## Crystals of space group P-4m2 that contain carbon: volume per atom, maximum zone-centre phonon frequency without LO shift and minimum optical phonon frequency

The table holds calculated volume per atom, maximum zone-centre phonon frequency without LO shift and minimum optical phonon frequency. It covers 13 crystals of space group P-4m2 that contain carbon. The method is PET-MAD-S 1.6, and the program is UPET.

| crystal | volume per atom (Å³) | max. phonon at Γ, no LO shift (cm⁻¹) | min. optical phonon at Γ (cm⁻¹) |
|---|---|---|---|
| Pb3C | 27.69 | 478.91 | 25.8 |
| Ba3Zr3Sn2C2 | 25.93 | 607.72 | -351.3 |
| La3Sc3In2C2 | 23.78 | 489.55 | -145.2 |
| Sr3Zr3Sn2C2 | 23.53 | 618.48 | -316.1 |
| La3Sc3Zn2C2 | 22.36 | 519.06 | -38.4 |
| Ca3Hf3Cd2C2 | 20.89 | 603.96 | -75.9 |
| Ge3C | 16.88 | 564.15 | 123.6 |
| SiGe2C | 16.34 | 585.69 | 144.6 |
| TiSnC2 | 14.63 | 617.99 | 183.4 |
| ZrSiC2 | 13.19 | 726.06 | 263.3 |
| HfSiC2 | 12.85 | 749.03 | 247.5 |
| TiVC2 | 12.28 | 703.38 | 229.2 |
| TaSiC2 | 12.21 | 763.20 | 242.7 |

Where the maximum zone-centre phonon frequency without LO shift is higher, the volume per atom is usually smaller. Sr3Zr3Sn2C2 and SiGe2C run against this tendency. The maximum zone-centre phonon frequency without LO shift of Sr3Zr3Sn2C2 is higher, at 618.48 cm⁻¹ against 585.69 cm⁻¹. Yet its volume per atom is larger, at 23.53 Å³ against 16.34 Å³. The tendency also fails for Ba3Zr3Sn2C2 and La3Sc3Zn2C2. Ba3Zr3Sn2C2 has the higher maximum zone-centre phonon frequency without LO shift of the two, with 607.72 cm⁻¹ compared to 519.06 cm⁻¹. Its volume per atom of 25.93 Å³ is nevertheless larger than the 22.36 Å³ of La3Sc3Zn2C2. Ba3Zr3Sn2C2 and TiSnC2 share almost the same maximum zone-centre phonon frequency without LO shift: 607.72 cm⁻¹ against 617.99 cm⁻¹. Their volume per atom differs clearly: 25.93 Å³ against 14.63 Å³. For the 4 crystals that contain silicon, the maximum zone-centre phonon frequency without LO shift averages 706.00 cm⁻¹. For all others it averages 578.13 cm⁻¹. Read a negative phonon frequency in this table as an imaginary one. An imaginary frequency indicates that the crystal is not stable in the listed structure.